# Calculated formation energy and lattice parameter a for crystals of space group P422

Here are 16 crystals of space group P422 with their formation energy and lattice parameter a, calculated with MACE-MPA-0 using MACE. Unlike the other columns, the mean atomic mass is simply worked out from the formula.

| crystal | formation energy (eV/atom) | mean atomic mass (u) | a (Å) |
|---|---|---|---|
| ZrHfTi2O8 | -3.360 | 41 | 5.120 |
| HfTi2NbO8 | -3.112 | 41 | 5.074 |
| ZrHfNb2O8 | -3.022 | 49 | 5.148 |
| ZrHfGe2O8 | -2.686 | 45 | 5.151 |
| HfNbGe2O8 | -2.453 | 45 | 5.080 |
| ZrHfTi2S8 | -1.146 | 52 | 6.268 |
| ZrHfTi2Se8 | -0.927 | 83 | 6.620 |
| Al8Co2NiPt | -0.515 | 49 | 5.819 |
| HfWSe8 | -0.479 | 99 | 6.050 |
| Ta8B3C | -0.417 | 124 | 5.698 |
| Nb8FeCoSi2 | -0.348 | 76 | 6.169 |
| ZrWTe8 | -0.338 | 130 | 6.644 |
| TiWTe8 | -0.248 | 125 | 6.610 |
| Ta8BC3 | -0.211 | 125 | 5.571 |
| CoNiW8Si2 | -0.097 | 137 | 5.930 |
| Mn2In8CuAu | 0.003 | 107 | 6.783 |

Crystals with a higher formation energy mostly have a larger lattice parameter a as well, though not in every case. Ta8BC3 and ZrHfTi2Se8 go the other way. The formation energy is -0.211 eV/atom for Ta8BC3 and -0.927 eV/atom for ZrHfTi2Se8, so higher for Ta8BC3, but the lattice parameter a of Ta8BC3 is smaller, 5.571 Å against 6.620 Å.

Another case is Ta8B3C, which has a higher formation energy than ZrHfTi2S8 (-0.417 eV/atom vs. -1.146 eV/atom) and still ends up with a smaller lattice parameter a: 5.698 Å, compared with 6.268 Å for ZrHfTi2S8. Looking at lattice parameter a, Mn2In8CuAu comes out highest at 6.783 Å and HfTi2NbO8 lowest at 5.074 Å.